Lead-doped crystals: distance to the site's neighbours, substitution energy and change in volume per atom

Below, the table shows the distance to the site's neighbours, substitution energy and change in volume per atom of 12 lead-doped crystals, as we calculate them with PET-OMat-S in UPET 0.3.1.

```
crystal      crystal structure                      defect  mean distance to neighbours (Å)  substitution energy (eV)  change in volume (%)
Al10WMo                   P312  Pb-doped, cell of 36 atoms                             2.91                       2.6                   2.7
Ga2SbP                    P3m1  Pb-doped, cell of 36 atoms                             2.83                       1.1                   2.3
La3Ga2In3Tl                 P3  Pb-doped, cell of 27 atoms                             3.30                       0.2                   1.9
Li2ZrO3                   C2/c  Pb-doped, cell of 36 atoms                             2.52                       5.2                   8.1
AlIn2SbP2                I-4m2  Pb-doped, cell of 30 atoms                             2.82                       1.0                   1.1
Al4As3P                  P-43m  Pb-doped, cell of 32 atoms                             2.72                       1.9                   2.1
GaAl3As4                   R3m  Pb-doped, cell of 32 atoms                             2.74                       1.8                   2.4
Nb6AlGa                   Pm-3  Pb-doped, cell of 32 atoms                             3.02                       1.1                   1.5
BaMg2Ge2                I4/mmm  Pb-doped, cell of 25 atoms                             3.00                       0.9                   2.2
Na3Sn                   I4/mmm  Pb-doped, cell of 32 atoms                             3.45                       0.0                   0.6
GaIn2As2P                 P3m1  Pb-doped, cell of 24 atoms                             2.72                       1.0                   1.6
In3Ag5                   P-3m1  Pb-doped, cell of 32 atoms                             3.07                       0.1                   1.6
```

Crystals with a higher substitution energy tend to have a smaller distance to the site's neighbours. The trend breaks for Pb-doped Al10WMo and Pb-doped GaIn2As2P. Although the substitution energy of Pb-doped Al10WMo is higher (2.6 eV, compared with 1.0 eV for Pb-doped GaIn2As2P), the distance to the site's neighbours of Pb-doped Al10WMo is larger (2.91 Å, compared with 2.72 Å). Pb-doped Li2ZrO3 has the highest substitution energy in the table (5.2 eV), and Pb-doped Na3Sn has the lowest substitution energy (0.0 eV).

All defects here are neutral. Their energies refer to atoms exchanged with the pure elements.